## Data set of films that contain oxygen with ionisation energy and band gap

With PBE in CP2K 2026.2, the ionisation energy and band gap were calculated for 15 films that contain oxygen. The table collects the results. These calculations start from structures that had already been relaxed with PBEsol.

```
crystal,crystal structure,film,ionisation energy (eV),band gap (eV)
NbGaO4(010),Cmmm,6.7 Å,7.37,2.889
LiAlO2(11-20),R-3m,7.0 Å,5.73,3.283
Zn2SiO4(110),I-42d,5.0 Å,7.64,2.806
Li2TaNbO6(11-20),R-3,10.3 Å,7.14,3.157
MgTi2O5(001),Cmcm,10.0 Å,6.13,2.211
ZrO2(100),Pca2_1,7.9 Å,7.37,3.642
TiO2(100),P4_2/mnm,9.2 Å,7.66,2.417
Sc2Si2O7(110),C2/m,15.2 Å,7.32,4.059
Si2N2O(110),Cmc2_1,9.4 Å,6.82,3.944
Zn2Sn2SO5(001),–,"12 Å, S at the surface",6.18,0.356
SrHfO3(001),Pnma,8.6 Å,5.72,3.617
Y2Si2O7(110),C2/m,16.1 Å,6.33,4.345
ZnO(001),rock salt,17.1 Å,5.09,0.827
CdSnO3(001),Pnma,8.2 Å,6.55,0.668
ZrHfO4(110),I4_1/a,5.4 Å,5.31,2.926
```

Of all entries, Y2Si2O7(110) has the largest band gap (4.345 eV) and Zn2Sn2SO5(001) the smallest (0.356 eV). As far as this table goes, band gap does not follow ionisation energy in any clear way.